# Crystals that contain germanium and their calculated density, formation energy and mean nearest-neighbour distance

The table below lists the density, formation energy and mean nearest-neighbour distance of 14 crystals that contain germanium, as calculated with PET-MAD-S 1.6 in UPET 0.3.1.

```
crystal            density (g/cm³)  formation energy (eV/atom)  mean nearest-neighbour distance (Å)
Si2GeC (P3m1)                3.865                       0.346                                2.035
SiGeC14 (Imm2)               3.978                       0.555                                1.595
ZnGeS2 (R-3m)                4.657                      -0.444                                2.591
GeAs2Te2S2 (Imm2)            5.088                       0.056                                2.435
Ti2SiGe (P2_1/m)             5.294                      -0.711                                2.521
Li4La4SiGe5 (Cm)             5.335                      -0.795                                2.741
GeSn3Se4 (R3m)               5.444                      -0.357                                2.719
GeSnC2 (P3m1)                6.372                       0.622                                2.039
TiGe2 (Fddd)                 6.711                      -0.404                                2.600
ZrTiGe2 (Pmmn)               6.711                      -0.555                                2.656
GeC (rock salt)              6.899                       1.260                                2.168
Pd6SiGe2 (P-6)              10.119                      -0.569                                2.502
Hf3Ge2 (P4/mbm)             12.113                      -0.754                                2.697
Hf6Ta2Si2GeC (C2)           12.797                      -0.516                                2.605
```

Among all entries, Li4La4SiGe5 shows the largest mean nearest-neighbour distance and SiGeC14 the smallest mean nearest-neighbour distance, with values of 2.741 Å and 1.595 Å respectively. For most pairs of crystals in the table, the one whose mean nearest-neighbour distance is larger has the lower formation energy. Not every pair fits the tendency. The mean nearest-neighbour distance of GeSn3Se4 (2.719 Å) is larger than that of Ti2SiGe (2.521 Å), but the formation energy of GeSn3Se4, -0.357 eV/atom, is higher than the -0.711 eV/atom found for Ti2SiGe.